Listed below are 6 chromium-doped crystals that contain molybdenum with their substitution energy, change in volume per atom and distance to the site's neighbours, as computed with PBEsol in VASP 6.6.1.

```
crystal   crystal structure                      defect  substitution energy (eV)  change in volume (%)  mean distance to neighbours (Å)
MnMoB2O6                R-3  Cr-doped, cell of 40 atoms                     -1.04                -1.838                           1.9896
WMoO6                  P4mm  Cr-doped, cell of 32 atoms                      2.44                -1.493                           1.7647
WMo2C3                P-6m2  Cr-doped, cell of 24 atoms                      0.67                -1.468                           2.1341
WMoSi4             I4_1/amd  Cr-doped, cell of 24 atoms                      0.61                -1.325                           2.5607
WMoN2                  Pmm2  Cr-doped, cell of 32 atoms                     -0.49                -0.831                           2.1721
Al5CuWMo             P4/mmm  Cr-doped, cell of 32 atoms                      0.27                -0.724                           2.7538
```

In general, the distance to the site's neighbours is larger where the change in volume per atom is larger. Cr-doped WMoO6 departs from this tendency: its change in volume per atom is larger than that of Cr-doped MnMoB2O6 (-1.493 % against -1.838 %), yet its distance to the site's neighbours is smaller (1.7647 Å against 1.9896 Å). Cr-doped Al5CuWMo has the largest distance to the site's neighbours in the table, 2.7538 Å. The smallest value, 1.7647 Å, belongs to Cr-doped WMoO6.

All defects are neutral, and their energies refer to atoms exchanged with the pure elements.